Crystals that contain caesium compared by minimum direct gaps

For 12 crystals that contain caesium the table gives minimum direct gaps. The numbers were calculated with HSE06@PBE, run in GPAW. The atoms sit where a prior r2SCAN relaxation put them. Unlike the other columns, the mean atomic mass is fixed by the formula rather than calculated.

| crystal | structure | minimum direct gap (eV) | mean atomic mass (u) |
|---|---|---|---|
| Cs2Cd2Br3Cl3 | Pmm2 | 2.169 | 83.67 |
| CsAuO | Cmcm | 2.575 | 115.29 |
| Cs6Se2ICl | P-6m2 | 2.599 | 111.78 |
| Cs2KSbI6 | Fm-3m | 2.995 | 118.81 |
| Cs2NaBiI6 | Fm-3m | 3.244 | 125.92 |
| Cs2ZrI3Br3 | R3m | 3.276 | 108.61 |
| CsLaS2 | R-3m | 3.597 | 83.98 |
| Cs3TaO8 | I-42m | 5.565 | 58.97 |
| Cs2NaYBr6 | Fm-3m | 5.624 | 85.71 |
| Cs2NaYCl6 | Fm-3m | 6.694 | 59.04 |
| Cs2NaYF6 | Fm-3m | 9.378 | 49.17 |
| CsRbZrF6 | P-3m1 | 9.553 | 47.07 |

Minimum direct gap and mean atomic mass roughly move against each other: where the minimum direct gap is larger, the mean atomic mass is mostly lower. The trend fails for Cs2NaBiI6 and Cs2Cd2Br3Cl3. Cs2NaBiI6 leads in minimum direct gap, 3.244 eV to 2.169 eV, and yet its mean atomic mass of 125.92 u is higher than the 83.67 u of Cs2Cd2Br3Cl3. The largest minimum direct gap belongs to CsRbZrF6, at 9.553 eV, and the smallest minimum direct gap to Cs2Cd2Br3Cl3, at 2.169 eV. The mean minimum direct gap is 7.232 eV for the 3 crystals that contain yttrium and 3.953 eV for all the others.